The table holds mean nearest-neighbour distance and surface energy for 15 films that contain strontium. The values come from MACE-MPA-0 calculations run in MACE.

```json
[
  {"crystal": "SrZn2P2(11-20)", "crystal structure": "P-3m1", "film": "4.0 Å", "mean nearest-neighbour distance (Å)": 2.5090, "surface energy (J/m²)": 0.661},
  {"crystal": "SrI2(100)", "crystal structure": "Pnma", "film": "12.6 Å", "mean nearest-neighbour distance (Å)": 3.3371, "surface energy (J/m²)": 0.059},
  {"crystal": "SrZrO3(100)", "crystal structure": "Pnma", "film": "5.9 Å", "mean nearest-neighbour distance (Å)": 2.1038, "surface energy (J/m²)": 0.934},
  {"crystal": "Sr2N(11-20)", "crystal structure": "R-3m", "film": "3.8 Å", "mean nearest-neighbour distance (Å)": 2.3841, "surface energy (J/m²)": 0.339},
  {"crystal": "SrHfZn2(110)", "crystal structure": "P4/mmm", "film": "9.8 Å", "mean nearest-neighbour distance (Å)": 2.9240, "surface energy (J/m²)": 0.694},
  {"crystal": "Sr2CoReO6(100)", "crystal structure": "I4/m", "film": "5.6 Å", "mean nearest-neighbour distance (Å)": 1.9451, "surface energy (J/m²)": 0.803},
  {"crystal": "Sr2MnO4(001)", "crystal structure": "I4/mmm", "film": "18.8 Å", "mean nearest-neighbour distance (Å)": 2.1197, "surface energy (J/m²)": 0.483},
  {"crystal": "Sr2Pb3(100)", "crystal structure": "P4/mbm", "film": "12.6 Å", "mean nearest-neighbour distance (Å)": 3.2690, "surface energy (J/m²)": 0.473},
  {"crystal": "SrCu2Sb2(100)", "crystal structure": "P4/nmm", "film": "4.6 Å", "mean nearest-neighbour distance (Å)": 2.7055, "surface energy (J/m²)": 0.519},
  {"crystal": "Sr2HfSiO6(110)", "crystal structure": "Fm-3m", "film": "5.5 Å", "mean nearest-neighbour distance (Å)": 1.9365, "surface energy (J/m²)": 2.101},
  {"crystal": "SrIn2SbP(11-20)", "crystal structure": "P6_3mc", "film": "8.8 Å", "mean nearest-neighbour distance (Å)": 2.7670, "surface energy (J/m²)": 0.486},
  {"crystal": "Sr2Au2AsP(11-20)", "crystal structure": "P-6m2", "film": "4.4 Å", "mean nearest-neighbour distance (Å)": 2.6561, "surface energy (J/m²)": 0.727},
  {"crystal": "Ba2Sr7(10-11)", "crystal structure": "P-3m1", "film": "10.5 Å", "mean nearest-neighbour distance (Å)": 4.1128, "surface energy (J/m²)": 0.293},
  {"crystal": "SrAuSi3(100)", "crystal structure": "I4mm", "film": "4.4 Å", "mean nearest-neighbour distance (Å)": 2.6429, "surface energy (J/m²)": 0.629},
  {"crystal": "SrNi2As2(101)", "crystal structure": "I4/mmm", "film": "7.7 Å", "mean nearest-neighbour distance (Å)": 2.4720, "surface energy (J/m²)": 0.646}
]
```

Where the mean nearest-neighbour distance is larger, the surface energy is mostly lower. The tendency fails for SrHfZn2(110) and Sr2N(11-20). Although SrHfZn2(110) has the larger mean nearest-neighbour distance (2.9240 Å against 2.3841 Å), its surface energy is higher (0.694 J/m² against 0.339 J/m²).